Calculated values for crystals that contain palladium, minimum optical phonon frequency, maximum zone-centre phonon frequency without LO shift and density

Using r2SCAN+rVV10 in the unnamed code, we computed the minimum optical phonon frequency, maximum zone-centre phonon frequency without LO shift and density of 8 crystals that contain palladium. The table summarizes what came out.

```
crystal   structure  min. optical phonon at Γ (cm⁻¹)  max. phonon at Γ, no LO shift (cm⁻¹)  density (g/cm³)
PdS2           Pbca                             25.5                                   476              5.0
PdSeS        P2_1/c                             24.7                                   445              5.9
Li3Pd    Cu3Au type                            210.0                                   437              3.7
HfPdSi         Pnma                            100.2                                   369             10.9
Fe3Pd    Cu3Au type                            126.3                                   286              8.8
Cu3Pd    Cu3Au type                            151.9                                   251             10.1
Au3Pd    Cu3Au type                             93.8                                   171             17.5
Cd3Pd    Cu3Au type                             96.9                                   160             10.1
```

The table shows an inverse tendency between density and maximum zone-centre phonon frequency without LO shift. A higher density mostly comes with a lower maximum zone-centre phonon frequency without LO shift. HfPdSi and Cu3Pd go against this tendency. The density of HfPdSi (10.9 g/cm³) is higher than that of Cu3Pd (10.1 g/cm³), yet its maximum zone-centre phonon frequency without LO shift (369 cm⁻¹) is higher than the maximum zone-centre phonon frequency without LO shift of Cu3Pd (251 cm⁻¹). The highest density in the table belongs to Au3Pd, and the lowest density belongs to Li3Pd.